For 16 films that contain fluorine, SevenNet-l3i5 calculations in SevenNet 0.13.0 yield the mean nearest-neighbour distance and surface energy shown in the table.

| crystal | crystal structure | film | mean nearest-neighbour distance (Å) | surface energy (J/m²) |
|---|---|---|---|---|
| SnF2(111) | fluorite | 10.0 Å | 2.407 | 0.1 |
| CsRbGeF6(110) | F-43m | 6.4 Å | 2.085 | 0.1 |
| Rb2SnF6(10-10) | P-3m1 | 10.7 Å | 2.208 | 0.2 |
| LaTaN2F2(110) | Cmc2_1 | 3.7 Å | 2.044 | 0.2 |
| YAgF4(11-20) | R-3m | 4.0 Å | 2.209 | 0.2 |
| CaF2(010) | Pnma | 3.6 Å | 2.254 | 0.3 |
| PbClF(11-20) | P6_3/mmc | 6.4 Å | 2.514 | 0.3 |
| Pb2ClOF(110) | Cmme | 10.6 Å | 2.411 | 0.3 |
| CaCdF4(100) | C2/m | 12.5 Å | 2.358 | 0.4 |
| MgZnF4(100) | Cmmm | 6.7 Å | 1.984 | 0.4 |
| KCaCO3F(11-20) | P-6m2 | 12.9 Å | 1.785 | 0.4 |
| CaClF(11-20) | P6_3/mmc | 9.8 Å | 2.446 | 0.5 |
| MgF2(110) | rutile | 16.4 Å | 1.985 | 0.6 |
| SrZnAsF(100) | P4/nmm | 6.1 Å | 2.454 | 0.6 |
| AlFeF5(100) | Immm | 9.0 Å | 1.830 | 0.6 |
| VF2(001) | rutile | 4.9 Å | 2.027 | 1.0 |

In this set the mean nearest-neighbour distance does not follow the surface energy in any clear way. PbClF(11-20) has the largest mean nearest-neighbour distance in the table, at 2.514 Å, and KCaCO3F(11-20) the smallest, at 1.785 Å.